# Calculated minimum direct gap and volume per atom of crystals of two elements

The table lists the minimum direct gap and volume per atom of 8 crystals of two elements, as calculated with MS2 in VASP 6.6.1. It should be kept in mind that the mean atomic mass is given by the formula alone.

```
crystal    structure  minimum direct gap (eV)  volume per atom (Å³)  mean atomic mass (u)
Si3Sn          P-4m2                     0.86                 23.31                    51
ScF3       ReO3 type                     7.37                 16.64                    25
SiGe7           Cmm2                     0.27                 22.55                    67
Si3Ge5          P3m1                     0.85                 21.77                    56
Nb2O5         I4/mmm                     1.25                 18.75                    38
CdTe     zinc blende                     1.00                 34.59                   120
SiO2          P3_121                     6.59                 12.79                    20
CdS         wurtzite                     1.52                 25.42                    72
```

- The smallest volume per atom was calculated for SiO2 and the largest for CdTe, with values of 12.79 Å³ and 34.59 Å³ respectively.
- A tendency is seen for the volume per atom to rise with the mean atomic mass: a higher mean atomic mass mostly goes with a larger volume per atom.
- Against the trend, a higher mean atomic mass is found for SiGe7 than for Si3Sn (67 u and 51 u), whereas the volume per atom of SiGe7 is smaller: 22.55 Å³, compared with 23.31 Å³.